Calculations with PBE+U in VASP were carried out for 10 crystals of space group P2_1/m. The table gives the resulting band gap on the k-point mesh and maximum atomic spin moment. A gap below 0.1 eV counts as zero. The column for mean atomic mass requires no calculation of the kind described above. It is determined by the formula.

```
crystal     mean atomic mass (u)  gap on the k-point mesh (eV)  max. spin moment of an atom (μB)
Eu2Pd4Bi5                    161                           0.0                              6.74
MnCrFe2O6                     31                           0.5                              4.25
Ba2CrP2O9                     38                           0.4                              2.24
EuMoB3                        56                           0.0                              6.71
GdIn4Ir                      135                           0.0                              6.93
Na2Ti2VO7                     25                           1.8                              1.04
Cs2VTlO4                      73                           3.4                              0.00
Nb2NiPb2O8                    61                           2.8                              1.77
KGdSiS4                       50                           2.4                              6.87
CdCo2O3                       46                           0.5                              2.63
```

The maximum atomic spin moment and the band gap on the k-point mesh tend to move in opposite directions: where the maximum atomic spin moment is larger, the band gap on the k-point mesh is mostly smaller. Comparing KGdSiS4 with Ba2CrP2O9 gives a counterexample. The maximum atomic spin moment is larger for KGdSiS4 (6.87 μB against 2.24 μB), while the band gap on the k-point mesh is larger (2.4 eV against 0.4 eV). Eu2Pd4Bi5 and KGdSiS4 have nearly the same maximum atomic spin moment (6.74 μB and 6.87 μB) but clearly different values of the band gap on the k-point mesh (0.0 eV and 2.4 eV).